This table gives volume per atom and density for 15 crystals of space group Cmcm. The values are not measured. They were calculated with PBEsol, using VASP. The mean atomic mass in the table is not a result of the calculations. It follows directly from the chemical formula.

| crystal | volume per atom (Å³) | density (g/cm³) | mean atomic mass (u) |
|---|---|---|---|
| NaMgF3 | 11.047 | 3.135 | 20.86 |
| CrNO4 | 14.430 | 2.493 | 21.67 |
| CaCo2O4 | 9.354 | 5.628 | 31.71 |
| AgH2ClO | 13.194 | 4.061 | 32.27 |
| CoNi2B3 | 7.747 | 7.457 | 34.79 |
| GdCN2F | 11.807 | 6.083 | 43.25 |
| Zr3N2O3 | 14.142 | 5.132 | 43.71 |
| Fe3B | 9.290 | 7.969 | 44.59 |
| Ba2ZrTiO6 | 13.534 | 6.254 | 50.97 |
| BaMoO3 | 13.658 | 6.839 | 56.26 |
| Zn | 14.278 | 7.604 | 65.38 |
| Ta2NbC3 | 10.978 | 12.374 | 81.81 |
| Sr2AuN | 22.802 | 7.031 | 96.55 |
| SrPd | 26.231 | 6.142 | 97.02 |
| TaGe | 16.447 | 12.801 | 126.79 |

Among these crystals, the density ranges from 2.493 g/cm³ for CrNO4 to 12.801 g/cm³ for TaGe. As a rule of thumb for this table, the higher the density, the higher the mean atomic mass. Not every pair of crystals follows it.

Compare Fe3B and SrPd. Fe3B has the higher density, 7.969 g/cm³ against 6.142 g/cm³. Its mean atomic mass, however, is lower: 44.59 u against 97.02 u. A larger volume per atom accounts for the lower density of SrPd. Each atom of SrPd occupies 26.231 Å³, while each atom of Fe3B occupies 9.290 Å³. Density is mean atomic mass over volume per atom, so SrPd ends up less dense than Fe3B despite its heavier atoms. For the 6 crystals that contain oxygen, the mean density is 5.068 g/cm³, compared with 7.844 g/cm³ for the others. Although GdCN2F and SrPd are almost equal in density (6.083 g/cm³, 6.142 g/cm³), they differ clearly in mean atomic mass (43.25 u, 97.02 u).